For 10 crystals that contain tin, we calculated the mean nearest-neighbour distance, density, formation energy and shear modulus with PBEsol, using VASP, and the results are collected in the table below.

\begin{tabular}{lrrrr}
\hline
crystal & mean nearest-neighbour distance (Å) & density (g/cm³) & formation energy (eV/atom) & shear modulus (GPa) \\
\hline
CdSn2Cl6 (P-31m) & 2.68 & 3.8 & -1.0106 & 9 \\
ZnAg2SnS4 (I-42m) & 2.39 & 4.9 & -0.3791 & 19 \\
LiAlPtSn (F-43m) & 2.75 & 9.0 & -0.5552 & 22 \\
Li2SnO3 (Cmc2\_1) & 1.94 & 4.2 & -1.8419 & 27 \\
CaSn3Se2S2 (P4/mmm) & 2.92 & 5.2 & -0.8559 & 30 \\
Sn3Te2Se (P-3m1) & 3.07 & 6.5 & -0.3392 & 31 \\
SrAlSnH (P3m1) & 2.19 & 4.5 & -0.4881 & 34 \\
Zn2GeSnAs4 (I-4) & 2.46 & 5.4 & -0.1321 & 35 \\
Ca12SiSn3O4 (Im-3m) & 2.57 & 3.6 & -1.6677 & 50 \\
Mg4ZrSnO8 (P2/m) & 2.04 & 4.6 & -2.6901 & 81 \\
\hline
\end{tabular}

The data give no clear sign that the shear modulus depends on the mean nearest-neighbour distance in this set. The values of the shear modulus span from 9 GPa, found for CdSn2Cl6, to 81 GPa, found for Mg4ZrSnO8. Averaged over the 3 crystals that contain oxygen, the shear modulus is 53 GPa, compared with 26 GPa for the remaining ones.